### Data on linear thermal expansion coefficient at 300 K and mean nearest-neighbour distance for crystals that contain antimony

This table contains calculated linear thermal expansion coefficient at 300 K and mean nearest-neighbour distance for 9 crystals that contain antimony. Method: PBEsol. Program: VASP.

```
crystal,linear thermal expansion at 300 K (×10⁻⁶/K),mean nearest-neighbour distance (Å)
In4SbP3 (I-42m),4,2.581
NaMgSb (P4/nmm),24,2.980
B4Sb3P (P-43m),4,2.106
NiSbS (P2_13),10,2.398
Mg4Cu4SnSb3 (P-43m),16,2.663
Ca3Sb2 (P-3m1),19,3.148
La4SbP3 (Pm-3m),10,3.054
Mg4Ag3PdSb4 (P-43m),15,2.735
In4SbP3 (P-43m),5,2.597
```

Mean linear thermal expansion coefficient at 300 K: 6 ×10⁻⁶/K for the 4 crystals that contain phosphorus, 17 ×10⁻⁶/K for the rest. A larger mean nearest-neighbour distance mostly goes with a larger linear thermal expansion coefficient at 300 K in this set. An exception is La4SbP3: its mean nearest-neighbour distance is larger than that of Mg4Cu4SnSb3 (3.054 Å against 2.663 Å), but its linear thermal expansion coefficient at 300 K is smaller (10 ×10⁻⁶/K against 16 ×10⁻⁶/K).